Band gaps of crystals of space group Pmm2

Calculation setup: HSE06, code unnamed. The table gives band gaps for 14 crystals of space group Pmm2. The input structures are PBEsol-relaxed. The mean atomic mass is not a calculated result. It follows directly from the formula.

```
crystal        band gap (eV)  mean atomic mass (u)
Si7Ge                    1.1                    34
Ca2In2O5                 2.7                    43
Ca2LaTaO6                3.6                    50
VSn2SbO6                 0.0                    51
Ba2ZrTiO6                3.9                    51
Sr2VInS6                 0.6                    53
NbSn2SbO6                0.0                    55
Sr2LaTaO6                3.8                    59
Ba2HfTiO6                3.9                    60
TiNbPb2O6                0.0                    65
Ba2LaTaO6                4.4                    69
Cu3Au                    0.0                    97
Cs2Pb2IBr2Cl3            2.2                   107
AuPd3                    0.0                   129
```

Knowing the mean atomic mass of a crystal here tells you little about its band gap. The 3 crystals that contain barium have a mean band gap of 4.1 eV, the rest a mean of 1.3 eV.